Calculated maximum shift of a host atom, defect formation energy and density of states near the Fermi level of point defects in crystals that contain titanium

For 18 point defects in crystals that contain titanium, the maximum shift of a host atom, defect formation energy and density of states near the Fermi level were calculated with PBE using VASP, and the values are given below.

```
crystal,crystal structure,defect,max. shift of a host atom (Å),defect formation energy (eV),DOS within 0.4 eV of the Fermi level (states/eV per atom)
Ti2TaNbC4,P2/m,"Nb vacancy, cell of 31 atoms",0.08,5.9,0.281
TiTaNb2C4,P2/m,"Nb vacancy (site 1 of 2), cell of 31 atoms",0.09,4.9,0.283
TiFe,CsCl type,"Ti vacancy, cell of 31 atoms",0.10,3.8,0.517
TiW,Cmmm,"W vacancy, cell of 31 atoms",0.20,3.2,1.334
TiNbAl6,C2/m,"Al vacancy (next to 8 Al, 3 Nb and 1 Ti), cell of 23 atoms",0.15,2.7,0.515
Ti2Ag,I4/mmm,"Ti vacancy, cell of 26 atoms",0.08,2.3,0.860
Ti3TaSi4,Pmmm,"Si vacancy (site 2 of 2), cell of 31 atoms",0.10,2.0,0.678
Ti2N,P4_2/mnm,"Ti vacancy, cell of 23 atoms",0.11,1.7,0.632
Ti4Si3Ge,Fmmm,"Ge-on-Ti antisite (site 2 of 2), cell of 32 atoms",0.19,1.5,0.634
TiMoSi2,Pmn2_1,"Mo-on-Ti antisite, cell of 32 atoms",0.05,1.0,0.603
TiTaSi2,R-3m,"Ta-on-Ti antisite, cell of 28 atoms",0.03,0.9,0.584
TiNiSi2,P4/mmm,"Si vacancy, cell of 31 atoms",0.21,0.7,0.528
TiTa2C3,P-3m1,"C vacancy (next to 6 Ta), cell of 23 atoms",0.04,0.6,0.333
ZrTiC2,P4/mmm,"C vacancy (next to 4 Ti and 2 Zr), cell of 31 atoms",0.15,0.5,0.263
HfTiN,Cmmm,"Ti-on-Hf antisite, cell of 24 atoms",0.07,0.1,0.506
Hf2TiN3,C2/m,"Hf-on-Ti antisite, cell of 36 atoms",0.08,-0.1,0.352
Ti3Pt,Pm-3n,"H interstitial, cell of 33 atoms",0.06,-0.5,1.115
TiTaPb2O6,P4/mmm,"Pb vacancy, cell of 29 atoms",0.25,-1.5,0.154
```

For the Pb vacancy in TiTaPb2O6 a maximum shift of a host atom of 0.25 Å was obtained, the largest in the set, and for the Ta-on-Ti antisite in TiTaSi2 one of 0.03 Å, the smallest. Across these crystals, the defect formation energy gives no clear indication of the maximum shift of a host atom.